**Crystals that contain manganese: maximum atomic spin moments**

The table holds calculated maximum atomic spin moments for 11 crystals that contain manganese. The method was LDA, and the program was CP2K. The crystal structures were relaxed beforehand with PBEsol. Note the mean atomic mass column. It is taken from the formula, not from the calculations.

| crystal | structure | max. spin moment of an atom (μB) | mean atomic mass (u) |
|---|---|---|---|
| LaMnPO | P4/nmm | 1.4 | 60.21 |
| MnCoBi2O6 | P4mm | 3.4 | 62.78 |
| Y2Mn2Se7 | Fd-3m | 3.5 | 76.41 |
| Na4Mn4As3P | P4mm | 3.7 | 47.29 |
| MnTe | Cmcm | 4.0 | 91.27 |
| Ti2Mn3NiO8 | R-3m | 4.5 | 31.95 |
| MnO | R-3m | 4.5 | 35.47 |
| Mg2MnSe3 | Immm | 4.6 | 56.74 |
| TiMn2O4 | spinel | 4.6 | 31.68 |
| Ti2MnSnO6 | R3 | 4.7 | 36.54 |
| Mn2SeSO8 | Amm2 | 4.8 | 29.07 |

There is a trend. A higher mean atomic mass tends to go with a smaller maximum atomic spin moment. MnTe has a higher mean atomic mass than LaMnPO (91.27 u against 60.21 u). Yet its maximum atomic spin moment is larger: 4.0 μB against 1.4 μB. Compare Mg2MnSe3 and Ti2Mn3NiO8 as well. The mean atomic mass is 56.74 u for Mg2MnSe3 and 31.95 u for Ti2Mn3NiO8. The higher mean atomic mass thus belongs to Mg2MnSe3. Even so, the maximum atomic spin moment of Mg2MnSe3 (4.6 μB) is larger than that of Ti2Mn3NiO8 (4.5 μB). Take the 3 crystals that contain titanium. Their maximum atomic spin moment is 4.6 μB on average. The remaining crystals average 3.7 μB.